In this exercise we look at 10 crystals that contain calcium. Their refractive index at 193 nm and refractive index at 589 nm were calculated with r2SCAN (shifted to the r2SCAN0 gap), using VASP, and are listed in the table. Only the formula is needed for the mean atomic mass, so it does not depend on the calculations.

| crystal | refractive index at 193 nm | mean atomic mass (u) | refractive index at 589 nm |
|---|---|---|---|
| Ca2Ag3AuSi2S8 (P2) | 2.800 | 57.1 | 2.4 |
| CaAg2SiS4 (I222) | 2.776 | 51.5 | 2.4 |
| CaAgAuSiS4 (C2) | 2.754 | 62.7 | 2.4 |
| Ca2AgAu3Si2S8 (P2) | 2.648 | 68.2 | 2.4 |
| CaAu2SiS4 (I222) | 2.559 | 73.8 | 2.4 |
| Ca4H7F (P-43m) | 2.373 | 15.5 | 1.8 |
| CaH2 (fluorite) | 2.254 | 14.0 | 1.8 |
| CaHF (half-Heusler) | 1.803 | 20.0 | 1.6 |
| Ca4H3F5 (P-43m) | 1.728 | 21.5 | 1.5 |
| CaF2 (fluorite) | 1.473 | 26.0 | 1.4 |

Ca2Ag3AuSi2S8 has the highest refractive index at 193 nm in the table, 2.800, and CaF2 the lowest, 1.473. On the whole, the refractive index at 193 nm is higher where the refractive index at 589 nm is higher. Splitting the table, the 4 crystals that contain fluorine give a mean refractive index at 193 nm of 1.844 and the remaining ones 2.632.